Point defects in crystals that contain tellurium: maximum shift of a host atom and outward shift of the neighbours

All values in the table are calculated. They cover the maximum shift of a host atom and outward shift of the neighbours of 7 point defects in crystals that contain tellurium and come from r2SCAN+rVV10 runs in the unnamed plane-wave code.

| crystal | crystal structure | defect | max. shift of a host atom (Å) | mean outward shift of neighbours (Å) |
|---|---|---|---|---|
| ScGeSbTe4 | R3m | Sc-on-Sb antisite, cell of 28 atoms | 0.23 | -0.134 |
| W4Te3Se5 | Pm | Se vacancy (site 4 of 5), cell of 23 atoms | 0.14 | -0.090 |
| ReMo3Te8 | Pmm2 | Te vacancy (site 4 of 4), cell of 23 atoms | 0.12 | -0.076 |
| Mo2TeS3 | P3m1 | S vacancy (site 1 of 3), cell of 23 atoms | 0.04 | -0.029 |
| GaInTeSe | – | Se-on-Te antisite, sheet, cell of 36 atoms | 0.04 | -0.026 |
| Sn3Te4 | R-3m | Te-on-Sn antisite (site 2 of 2), cell of 28 atoms | 0.07 | 0.007 |
| Ta2MoTe2Se4 | P3m1 | Ta vacancy (site 1 of 2), cell of 35 atoms | 0.11 | 0.060 |

On the whole, the outward shift of the neighbours is smaller where the maximum shift of a host atom is larger. Not every pair fits. The Ta vacancy in Ta2MoTe2Se4 has a maximum shift of a host atom of 0.11 Å and the S vacancy in Mo2TeS3 one of 0.04 Å, yet the outward shift of the neighbours of the Ta vacancy in Ta2MoTe2Se4 (0.060 Å) is larger than that of the S vacancy in Mo2TeS3 (-0.029 Å). The outward shift of the neighbours ranges from -0.134 Å for the Sc-on-Sb antisite in ScGeSbTe4 to 0.060 Å for the Ta vacancy in Ta2MoTe2Se4.